Table: minimum direct gap, ionisation energy and mean nearest-neighbour distance for films with (010) faces

Here we have 12 films with (010) faces. For each one the table gives the minimum direct gap, ionisation energy and mean nearest-neighbour distance. These are calculated values, from PBE runs in GPAW.

| crystal | crystal structure | film | minimum direct gap (eV) | ionisation energy (eV) | mean nearest-neighbour distance (Å) |
|---|---|---|---|---|---|
| NaInI2(010) | – | 12 Å, Na at the surface | 1.54 | 4.256 | 3.20 |
| Pb5Se2S3(010) | Immm | 12.2 Å | 1.16 | 4.485 | 2.80 |
| Ga3Sb2As(010) | Imm2 | 19.3 Å | 0.20 | 4.556 | 2.56 |
| GaAlSb2(010) | Cm | 11.0 Å | 0.71 | 4.685 | 2.78 |
| Ga2Te3(010) | Cc | 12.9 Å | 0.98 | 4.925 | 2.61 |
| SnS(010) | Pnma | 4.0 Å | 1.39 | 5.100 | 2.56 |
| Al2GaAs3(010) | Imm2 | 6.1 Å | 0.74 | 5.177 | 2.47 |
| Ga3InAs4(010) | Cm | 6.2 Å | 0.94 | 5.271 | 2.50 |
| BaAg2SnSe4(010) | I222 | 3.9 Å | 1.86 | 5.663 | 2.62 |
| Cd2SnO4(010) | Pbam | 15.2 Å | 0.50 | 5.865 | 2.13 |
| TaTlS3(010) | Pnma | 3.5 Å | 1.27 | 6.373 | 2.41 |
| YTaO4(010) | P2/c | 11.1 Å | 4.19 | 7.543 | 1.97 |

The mean nearest-neighbour distance and the ionisation energy tend to move in opposite directions in this table. A crystal with a larger mean nearest-neighbour distance will most often have a lower ionisation energy. A few may break the pattern. Here is a case that breaks the rule. BaAg2SnSe4(010) has a mean nearest-neighbour distance of 2.62 Å, Ga3Sb2As(010) one of 2.56 Å. So the mean nearest-neighbour distance is larger for BaAg2SnSe4(010). Its ionisation energy is 5.663 eV, though, and that is higher than 4.556 eV for Ga3Sb2As(010). Which crystal has the highest ionisation energy? It is YTaO4(010), at 7.543 eV. The lowest belongs to NaInI2(010), at 4.256 eV.